Screening results: density, formation energy, band gap and volume per atom for crystals that contain iodine

Using VASP 6.6.1 with PBEsol, we computed the density, formation energy, band gap and volume per atom for a set of 17 crystals that contain iodine, listed in the table that follows.

\begin{tabular}{lrrrr}
\hline
crystal & density (g/cm³) & formation energy (eV/atom) & band gap (eV) & volume per atom (Å³) \\
\hline
Na4HI3 (Pm-3m) & 3.239 & -1.00 & 2.91 & 30.4 \\
CsKIBr (P4mm) & 3.371 & -1.74 & 3.92 & 46.7 \\
Ba2NaTlI6 (P4/mmm) & 3.628 & -1.33 & 2.41 & 57.8 \\
AgS4I (I4\_1/a) & 3.809 & 0.24 & 0.00 & 26.4 \\
Li4IBr3 (Pm-3m) & 3.818 & -1.58 & 4.71 & 21.4 \\
KGeI3 (cubic perovskite) & 4.213 & -0.93 & 0.19 & 38.8 \\
KI3 (I4/mmm) & 4.299 & -0.84 & 0.00 & 40.5 \\
Rb2SnI3Br3 (Fmm2) & 4.416 & -1.21 & 0.25 & 38.0 \\
Cs2SnI5Cl (I4mm) & 4.662 & -1.19 & 0.15 & 41.7 \\
Cs2Ag4IBrCl4 (Pm) & 4.678 & -0.96 & 2.08 & 30.9 \\
TaNbI8 (P422) & 4.872 & -0.62 & 0.00 & 43.9 \\
Cs2PbI5Br (I4mm) & 5.173 & -1.07 & 0.00 & 42.4 \\
Ag6ICl5 (Cmmm) & 6.151 & -0.39 & 0.51 & 21.4 \\
SrZrI2 (P-3m1) & 6.304 & -0.80 & 0.00 & 28.5 \\
La2Cu2I (P-6m2) & 6.766 & -0.65 & 0.00 & 26.1 \\
Fe2PI (R-3m) & 7.270 & -0.11 & 0.00 & 15.4 \\
Au4IN (I-4m2) & 13.445 & 0.52 & 0.00 & 19.1 \\
\hline
\end{tabular}

Among these crystals, Au4IN has the highest formation energy, at 0.52 eV/atom, while CsKIBr has the lowest formation energy, at -1.74 eV/atom. As a rule, though not without exceptions, a crystal with a higher formation energy in this table has a smaller band gap. An exception to this trend shows up with Ag6ICl5 and Cs2PbI5Br. Although Ag6ICl5 has the higher formation energy of the two (-0.39 eV/atom against -1.07 eV/atom), its band gap is larger, at 0.51 eV against 0.00 eV. Splitting the table helps here: crystals that contain bromine (5 of them) average -1.31 eV/atom in formation energy, the remaining ones -0.59 eV/atom.